Calculated band gaps of 11 crystals of three elements (r2SCAN, GPAW). The formula alone gives the mean atomic mass. It is not a calculated result.

| crystal | structure | band gap (eV) | mean atomic mass (u) |
|---|---|---|---|
| YSbO4 | I4_1/amd | 3.18 | 45.8 |
| RuMoGe2 | P2_1 | 0.00 | 85.6 |
| Zr6NiGe2 | P-62m | 0.00 | 83.5 |
| ZrSnO4 | P2_1/c | 3.33 | 45.7 |
| Si5GeN8 | Cc | 4.90 | 23.2 |
| Ta3GeSn2 | P3m1 | 0.00 | 142.1 |
| Al3InN4 | Pm-3m | 2.64 | 31.5 |
| Al5BAs6 | P3m1 | 0.45 | 49.6 |
| Ta2NbC3 | P-62m | 0.00 | 81.8 |
| Au3AsS4 | I-42m | 0.00 | 99.3 |
| TiSi3O8 | P3 | 4.81 | 21.7 |

On the whole, the band gap is smaller where the mean atomic mass is higher. YSbO4 is an exception: its mean atomic mass is higher than that of Al3InN4 (45.8 u against 31.5 u), yet its band gap is larger (3.18 eV against 2.64 eV). The 3 crystals that contain oxygen have a mean band gap of 3.77 eV, the others one of 1.00 eV.